Point defects in crystals that contain oxygen: maximum atomic spin moment and maximum gap near the Fermi level

Listed below are 10 point defects in crystals that contain oxygen together with their maximum atomic spin moment and maximum gap near the Fermi level, each obtained from an LDA calculation in CP2K. Structural relaxation was carried out separately, with PBEsol, before the present calculations were run.

```
crystal	crystal structure	defect	max. spin moment of an atom (μB)	max. gap near the Fermi level (eV)
Al3GaO6	Cm	far pair of N dopants, cell of 30 atoms	0.891	2.24
AlBiO3	R3c	Pb-doped, cell of 40 atoms	0.242	2.22
PbTiO3	P4mm	25% Bi	0.227	1.67
ZrTiPb2O6	P4mm	V-doped, cell of 40 atoms	0.951	1.10
ZrMnO3	R-3	Mn interstitial, cell of 41 atoms	4.654	1.01
MnCO3	R-3c	Ga-doped, cell of 40 atoms	4.750	0.83
MgZn4O5	C2/m	Ni-doped, cell of 30 atoms	1.481	0.82
Mg3MnO4	C2/m	O vacancy (next to 5 Mg and 1 Mn), cell of 31 atoms	4.705	0.80
MgCr2O4	I4_1/amd	O vacancy, cell of 27 atoms	3.058	0.72
K2V2MnO7	P-42_1m	Ti-doped, cell of 24 atoms	4.383	0.48
```

As a rule, though not without exceptions, the crystals with a larger maximum atomic spin moment are those with a smaller maximum gap near the Fermi level. Ga-doped MnCO3 and the O vacancy in MgCr2O4 illustrate an exception: the maximum atomic spin moment of Ga-doped MnCO3 (4.750 μB) is larger than that of the O vacancy in MgCr2O4 (3.058 μB), but the maximum gap near the Fermi level of Ga-doped MnCO3 (0.83 eV) is larger than that of the O vacancy in MgCr2O4 (0.72 eV). Splitting the table, the 4 entries that contain manganese average 0.78 eV in maximum gap near the Fermi level, compared with 1.46 eV for the others.